The table lists band gap, effective hole mass and effective electron mass for 6 crystals that contain indium, calculated with r2SCAN+D3(BJ)-ATM in the unnamed code. Relaxation of the structures had been done earlier, with PBE. The mean atomic mass is taken from the formula, not computed.

```
crystal	structure	band gap (eV)	hole mass (mₑ)	mean atomic mass (u)	electron mass (mₑ)
K6InAs3	P2_1/m	0.67	1.97	57.42	0.18
Al2GaIn2P5	Pm	1.60	0.27	50.82	0.17
AlGaIn3P5	Pm	1.13	0.24	59.60	0.12
MgAlInO4	R3m	3.06	2.66	32.87	0.32
In8TeSeS6	Cm	1.56	0.89	82.34	0.45
Cs3K9In2As6	Pm	0.54	2.18	71.49	0.19
```

MgAlInO4 has the largest effective hole mass in the table (2.66 mₑ), and AlGaIn3P5 has the smallest effective hole mass (0.24 mₑ). Sorting by effective electron mass roughly sorts by effective hole mass as well, with larger effective hole masses mostly among crystals of larger effective electron mass. The tendency fails for In8TeSeS6 compared with Cs3K9In2As6. Its effective electron mass is larger (0.45 mₑ against 0.19 mₑ), but its effective hole mass is smaller (0.89 mₑ against 2.18 mₑ).